For 7 crystals of space group Pnma, we calculated the density, band gap and volume per atom with r2SCAN, using the unnamed code, and collect the results in the following table.

```json
[
  {"crystal": "BaI2", "density (g/cm³)": 5.010, "band gap (eV)": 3.85, "volume per atom (Å³)": 43.215},
  {"crystal": "BaSn2", "density (g/cm³)": 5.563, "band gap (eV)": 0.27, "volume per atom (Å³)": 37.286},
  {"crystal": "BaBr2", "density (g/cm³)": 4.759, "band gap (eV)": 4.80, "volume per atom (Å³)": 34.559},
  {"crystal": "CaPb2", "density (g/cm³)": 8.131, "band gap (eV)": 0.00, "volume per atom (Å³)": 30.940},
  {"crystal": "BaCl2", "density (g/cm³)": 3.888, "band gap (eV)": 5.57, "volume per atom (Å³)": 29.648},
  {"crystal": "BaF2", "density (g/cm³)": 5.429, "band gap (eV)": 7.75, "volume per atom (Å³)": 17.876},
  {"crystal": "Pd3P", "density (g/cm³)": 9.926, "band gap (eV)": 0.00, "volume per atom (Å³)": 14.648}
]
```

In most cases, a higher density goes together with a smaller band gap. The trend does not hold for BaF2 and BaBr2. Although BaF2 has the higher density of the two (5.429 g/cm³ against 4.759 g/cm³), its band gap is larger than that of BaBr2 (7.75 eV against 4.80 eV).